Table of effective electron mass and mean nearest-neighbour distance for crystals of space group I4/m that contain oxygen

The table lists the effective electron mass and mean nearest-neighbour distance of 17 crystals of space group I4/m that contain oxygen, calculated with r2SCAN in VASP 6.6.1.

```
crystal	electron mass (mₑ)	mean nearest-neighbour distance (Å)
PbTiO3	1.10	1.92
BaZrO3	1.80	2.10
Ca2ZnMoO6	2.08	2.02
TiSnPb2O6	0.37	2.12
NbPb2BiO6	0.41	2.15
Sr2HfPbO6	0.41	2.18
Ba2ZrPbO6	0.37	2.25
CaWPb2O6	0.86	2.10
Ba2NbBiO6	0.61	2.19
Sr2SnPbO6	0.29	2.18
HfPbO3	0.41	2.01
Sr2ZrHfO6	0.66	2.18
Ba2WPbO6	0.73	2.15
ZrSnPb2O6	0.32	2.18
Lu2ScAlO6	0.89	1.97
BaTiO3	3.80	1.98
Ca2ZrSnO6	0.59	2.13
```

The effective electron mass ranged from 0.29 mₑ for Sr2SnPbO6 to 3.80 mₑ for BaTiO3. Crystals with a larger mean nearest-neighbour distance generally had a smaller effective electron mass, although the trend was not strict. An exception was Ba2NbBiO6, whose mean nearest-neighbour distance of 2.19 Å exceeded the 2.12 Å of TiSnPb2O6, while its effective electron mass of 0.61 mₑ was larger than the 0.37 mₑ of TiSnPb2O6. An additional deviation was observed between Ba2WPbO6 and HfPbO3. Compared with HfPbO3, Ba2WPbO6 showed a larger mean nearest-neighbour distance (2.15 Å against 2.01 Å), while its effective electron mass was larger (0.73 mₑ against 0.41 mₑ). Grouping the crystals showed that the 3 that contain titanium had an average effective electron mass of 1.76 mₑ, while the remaining ones had an average of 0.74 mₑ. For Ca2ZnMoO6 and HfPbO3, the mean nearest-neighbour distance was almost equal, 2.02 Å versus 2.01 Å, while the effective electron mass was 2.08 mₑ for Ca2ZnMoO6 and 0.41 mₑ for HfPbO3.